For 16 crystals of the CsCl type that contain boron I computed lattice parameter a and density at the PBE level in VASP. The table gives the values. I derived the mean atomic mass from each formula. It is not a calculated result.

```
crystal  a (Å)  mean atomic mass (u)  density (g/cm³)
BN       2.320                    12              3.3
SrB      3.514                    49              3.8
YbB      3.163                    92              9.6
BTe      3.230                    69              6.8
ZrB      3.029                    51              6.1
BP       2.731                    21              3.4
HfB      2.999                    95             11.7
BBi      3.374                   110              9.5
BAs      2.940                    43              5.6
LaB      3.412                    75              6.3
NaB      3.143                    17              1.8
BC       2.340                    11              3.0
TiB      2.787                    29              4.5
MgB      2.891                    18              2.4
CsB      4.040                    72              3.6
GdB      3.245                    84              8.2
```

The mean atomic mass and the lattice parameter a tend to rise together: a higher mean atomic mass usually comes with a larger lattice parameter a. This does not hold for HfB and SrB. Although HfB has the higher mean atomic mass (95 u against 49 u), its lattice parameter a of 2.999 Å is smaller than that of SrB, 3.514 Å.

I find the largest lattice parameter a for CsB (4.040 Å) and the smallest for BN (2.320 Å). The series TiB 2.787 Å, ZrB 3.029 Å, HfB 2.999 Å shows no steady trend of the lattice parameter a down the group.